Here are 18 elemental crystals with their Fermi velocity and density of states near the Fermi level. The values come from LDA calculations run in FLEUR. These runs start from structures that r2SCAN had already relaxed.

```json
[
  {"crystal": "Ag", "structure": "fcc", "mean Fermi velocity (×10⁵ m/s)": 14.0, "DOS within 0.2 eV of the Fermi level (states/eV per atom)": 0.3},
  {"crystal": "Ag", "structure": "hcp", "mean Fermi velocity (×10⁵ m/s)": 13.4, "DOS within 0.2 eV of the Fermi level (states/eV per atom)": 0.3},
  {"crystal": "Pb", "structure": "diamond", "mean Fermi velocity (×10⁵ m/s)": 8.0, "DOS within 0.2 eV of the Fermi level (states/eV per atom)": 0.3},
  {"crystal": "W", "structure": "bcc", "mean Fermi velocity (×10⁵ m/s)": 8.0, "DOS within 0.2 eV of the Fermi level (states/eV per atom)": 0.5},
  {"crystal": "Al", "structure": "I4_1/amd", "mean Fermi velocity (×10⁵ m/s)": 14.1, "DOS within 0.2 eV of the Fermi level (states/eV per atom)": 0.5},
  {"crystal": "In", "structure": "I4_1/amd", "mean Fermi velocity (×10⁵ m/s)": 13.0, "DOS within 0.2 eV of the Fermi level (states/eV per atom)": 0.5},
  {"crystal": "Sb", "structure": "bcc", "mean Fermi velocity (×10⁵ m/s)": 14.0, "DOS within 0.2 eV of the Fermi level (states/eV per atom)": 0.6},
  {"crystal": "K", "structure": "bcc", "mean Fermi velocity (×10⁵ m/s)": 8.2, "DOS within 0.2 eV of the Fermi level (states/eV per atom)": 0.8},
  {"crystal": "Ru", "structure": "hcp", "mean Fermi velocity (×10⁵ m/s)": 6.5, "DOS within 0.2 eV of the Fermi level (states/eV per atom)": 0.8},
  {"crystal": "Re", "structure": "hcp", "mean Fermi velocity (×10⁵ m/s)": 5.6, "DOS within 0.2 eV of the Fermi level (states/eV per atom)": 0.9},
  {"crystal": "Ti", "structure": "P6/mmm", "mean Fermi velocity (×10⁵ m/s)": 2.2, "DOS within 0.2 eV of the Fermi level (states/eV per atom)": 1.0},
  {"crystal": "Ra", "structure": "bcc", "mean Fermi velocity (×10⁵ m/s)": 3.6, "DOS within 0.2 eV of the Fermi level (states/eV per atom)": 1.1},
  {"crystal": "Rh", "structure": "fcc", "mean Fermi velocity (×10⁵ m/s)": 6.1, "DOS within 0.2 eV of the Fermi level (states/eV per atom)": 1.3},
  {"crystal": "Y", "structure": "fcc", "mean Fermi velocity (×10⁵ m/s)": 3.3, "DOS within 0.2 eV of the Fermi level (states/eV per atom)": 1.6},
  {"crystal": "Pt", "structure": "P6_3/mmc", "mean Fermi velocity (×10⁵ m/s)": 3.4, "DOS within 0.2 eV of the Fermi level (states/eV per atom)": 1.8},
  {"crystal": "Pt", "structure": "R-3m", "mean Fermi velocity (×10⁵ m/s)": 3.5, "DOS within 0.2 eV of the Fermi level (states/eV per atom)": 1.9},
  {"crystal": "Ru", "structure": "bcc", "mean Fermi velocity (×10⁵ m/s)": 3.7, "DOS within 0.2 eV of the Fermi level (states/eV per atom)": 2.0},
  {"crystal": "Sc", "structure": "fcc", "mean Fermi velocity (×10⁵ m/s)": 2.6, "DOS within 0.2 eV of the Fermi level (states/eV per atom)": 2.0}
]
```

Of all the crystals here, Ti has the lowest Fermi velocity, 2.2 ×10⁵ m/s, and Al the highest, 14.1 ×10⁵ m/s. Crystals with a higher density of states near the Fermi level mostly have a lower Fermi velocity, though not in every case. Compare Ru (bcc) and Ti: Ru (bcc) has a density of states near the Fermi level of 2.0 states/eV per atom and Ti one of 1.0 states/eV per atom, so Ru (bcc) has the higher density of states near the Fermi level. Its Fermi velocity is higher, though: 3.7 ×10⁵ m/s for Ru (bcc), 2.2 ×10⁵ m/s for Ti. The same thing happens with Sb and Pb. With 0.6 states/eV per atom, Sb has the higher density of states near the Fermi level (against 0.3 states/eV per atom for Pb), but its Fermi velocity is higher: 14.0 ×10⁵ m/s against 8.0 ×10⁵ m/s.